Comparing point defects in crystals that contain sulfur by maximum gap near the Fermi level and maximum shift of a host atom

For each of 10 point defects in crystals that contain sulfur, the table gives the maximum gap near the Fermi level and maximum shift of a host atom, computed with r2SCAN+rVV10 using the VASP code.

| crystal | crystal structure | defect | max. gap near the Fermi level (eV) | max. shift of a host atom (Å) |
|---|---|---|---|---|
| PbS | P6_3mc | S vacancy, cell of 35 atoms | 0.39 | 0.16 |
| MoS2 | P6_3/mmc | Mo-on-S antisite, cell of 24 atoms | 0.22 | 0.07 |
| WSeS | P6_3mc | Se vacancy, cell of 23 atoms | 0.49 | 0.08 |
| MnC2S2N2 | P-1 | N-on-C antisite, cell of 28 atoms | 1.08 | 0.52 |
| NiPS3 | C2/m | Ni-on-S antisite (site 2 of 2), cell of 30 atoms | 0.95 | 0.51 |
| WS2 | P6_3/mmc | O interstitial, cell of 25 atoms | 0.88 | 0.11 |
| W2Te2SeS | P3m1 | S-on-Te antisite (site 1 of 2), cell of 24 atoms | 0.45 | 0.06 |
| W3MoS8 | Pmm2 | S vacancy (site 4 of 4), cell of 23 atoms | 0.29 | 0.04 |
| ZrHf2Se4S2 | P3m1 | Zr-on-Hf antisite (next to 3 S and 3 Se), cell of 36 atoms | 0.65 | 0.03 |
| CdPbSeS | R3m | S interstitial, cell of 29 atoms | 1.00 | 0.70 |

As a loose trend, the maximum shift of a host atom is larger in those crystals whose maximum gap near the Fermi level is larger. The trend is not without exceptions. The maximum gap near the Fermi level of the Zr-on-Hf antisite in ZrHf2Se4S2 is larger than that of the S vacancy in PbS, 0.65 eV compared with 0.39 eV, but the maximum shift of a host atom of the Zr-on-Hf antisite in ZrHf2Se4S2 is smaller: 0.03 Å against 0.16 Å. Of all the crystals here, the N-on-C antisite in MnC2S2N2 has the largest maximum gap near the Fermi level, at 1.08 eV, and the Mo-on-S antisite in MoS2 the smallest maximum gap near the Fermi level, at 0.22 eV.